### Summary of formation energy, maximum zone-centre phonon frequency without LO shift and minimum optical phonon frequency for crystals of space group Cmmm

This memo collects calculated formation energy, maximum zone-centre phonon frequency without LO shift and minimum optical phonon frequency for 11 crystals of space group Cmmm. The calculations were run with MACE-MPA-0 in MACE.

| crystal | formation energy (eV/atom) | max. phonon at Γ, no LO shift (cm⁻¹) | min. optical phonon at Γ (cm⁻¹) |
|---|---|---|---|
| Fe3Co4Pt | -0.036 | 260 | 67 |
| BaTi3Pb2O9 | -2.699 | 722 | -192 |
| TaW3Si8 | -0.372 | 406 | 112 |
| Ge7SnSe4S4 | -0.221 | 210 | -121 |
| Ti2Mo2CN | -0.744 | 585 | -62 |
| WMoSi4 | -0.437 | 394 | 144 |
| PtOsO4 | -0.877 | 583 | 99 |
| ZnCu3O4 | -0.747 | 462 | -244 |
| LuSc2Al3O9 | -3.109 | 861 | -272 |
| InSbTe4 | 0.061 | 136 | -49 |
| Zr2InCuAu | -0.368 | 219 | 59 |

The highest maximum zone-centre phonon frequency without LO shift in the table belongs to LuSc2Al3O9 (861 cm⁻¹), and the lowest belongs to InSbTe4 (136 cm⁻¹). In most cases, a higher formation energy goes together with a lower maximum zone-centre phonon frequency without LO shift. Comparing Fe3Co4Pt with Ge7SnSe4S4 shows an exception. The formation energy of Fe3Co4Pt is higher (-0.036 eV/atom against -0.221 eV/atom), while its maximum zone-centre phonon frequency without LO shift is higher (260 cm⁻¹ against 210 cm⁻¹). The 4 crystals that contain oxygen have a mean maximum zone-centre phonon frequency without LO shift of 657 cm⁻¹. For the others, the mean is 316 cm⁻¹. A negative entry among the phonon frequencies should be read as an imaginary frequency. It indicates that the structure is not stable in this form. The calculations do not establish that every crystal here can be made, and a few exist only on paper.